## Calculated effective hole mass and band gap of crystals that contain germanium

For 14 crystals that contain germanium, the table reports effective hole mass and band gap as obtained from calculations with r2SCAN. These calculations were carried out in VASP 6.6.1. All calculations start from structures that had been relaxed with rev-vdW-DF2. The column of mean atomic masses is derived from the formulas, not from the calculations.

| crystal | hole mass (mₑ) | band gap (eV) | mean atomic mass (u) |
|---|---|---|---|
| GeBi2Te4 (R3m) | 0.4 | 0.39 | 143.0 |
| GeBi2Sb2Te7 (P3m1) | 0.1 | 0.41 | 135.6 |
| YGeSb3Te7 (P3m1) | 0.1 | 0.45 | 118.3 |
| ScGeSb3Te7 (P3m1) | 0.1 | 0.40 | 114.7 |
| Ge3SnI8 (P3m1) | 3.3 | 1.86 | 112.6 |
| ScGe2SbTe5 (P3m1) | 0.1 | 0.37 | 105.6 |
| Ge4Te3S (Pm) | 0.1 | 0.32 | 88.2 |
| Ge8Te3Se4S (Pm) | 0.3 | 0.53 | 82.0 |
| GePbO2 (Cm) | 2.2 | 1.74 | 78.0 |
| GeSn7O8 (Cm) | 1.0 | 1.59 | 64.5 |
| In2Ge2O5 (P-3m1) | 1.2 | 0.51 | 50.5 |
| Ge3SnO4 (Pm) | 0.6 | 1.15 | 50.1 |
| MgGeO2 (Cm) | 1.8 | 1.64 | 32.2 |
| MgTi2GeO6 (R3) | 5.0 | 1.79 | 28.9 |

A mean effective hole mass of 0.2 mₑ is found for the 7 crystals that contain tellurium. The other crystals give a mean of 2.2 mₑ. Where the effective hole mass is larger, the band gap is usually larger as well. The trend does not hold for GeBi2Te4 relative to YGeSb3Te7. The effective hole mass is larger for GeBi2Te4 (0.4 mₑ) than for YGeSb3Te7 (0.1 mₑ). The band gap of GeBi2Te4 (0.39 eV) is nonetheless smaller than that of YGeSb3Te7 (0.45 eV). The comparison of In2Ge2O5 with Ge3SnO4 gives a further counterexample. Although In2Ge2O5 has a larger effective hole mass than Ge3SnO4 (1.2 mₑ against 0.6 mₑ), its band gap is smaller (0.51 eV against 1.15 eV).